Using VASP with LAK, the densities of states near the Fermi level were calculated for 12 crystals of space group I4mm. The table shows the results. The crystal structures were relaxed beforehand with PBEsol, a different method from the one used for these values. Unlike the other columns, the mean atomic mass is not calculated but taken from the formula.

<table>
<tr><th>crystal</th><th>DOS within 0.2 eV of the Fermi level (states/eV per atom)</th><th>mean atomic mass (u)</th></tr>
<tr><td>Hf2TiC2N</td><td>0.199</td><td>74</td></tr>
<tr><td>Cu2AuPdSn2</td><td>0.267</td><td>111</td></tr>
<tr><td>LaIrSi3</td><td>0.293</td><td>83</td></tr>
<tr><td>Cu2AgAuSn2</td><td>0.298</td><td>112</td></tr>
<tr><td>CdRhGe3</td><td>0.320</td><td>87</td></tr>
<tr><td>IrWO5</td><td>0.354</td><td>65</td></tr>
<tr><td>TaSbSe5</td><td>0.422</td><td>100</td></tr>
<tr><td>TaSbS5</td><td>0.429</td><td>66</td></tr>
<tr><td>BaIn2AgPd</td><td>0.539</td><td>116</td></tr>
<tr><td>CoNiRu</td><td>0.769</td><td>73</td></tr>
<tr><td>NiCuRu</td><td>1.132</td><td>74</td></tr>
<tr><td>NiIrRu</td><td>1.151</td><td>117</td></tr>
</table>

NiIrRu has the highest density of states near the Fermi level in the table, 1.151 states/eV per atom, and Hf2TiC2N the lowest, 0.199 states/eV per atom. Sorting by density of states near the Fermi level does not bring the mean atomic mass into any recognisable order for this set.

Splitting the table, the 3 crystals that contain ruthenium give a mean density of states near the Fermi level of 1.017 states/eV per atom and the remaining ones 0.347 states/eV per atom. TaSbSe5 and TaSbS5 have nearly the same density of states near the Fermi level (0.422 states/eV per atom and 0.429 states/eV per atom), but clearly different values of mean atomic mass: 100 u and 66 u.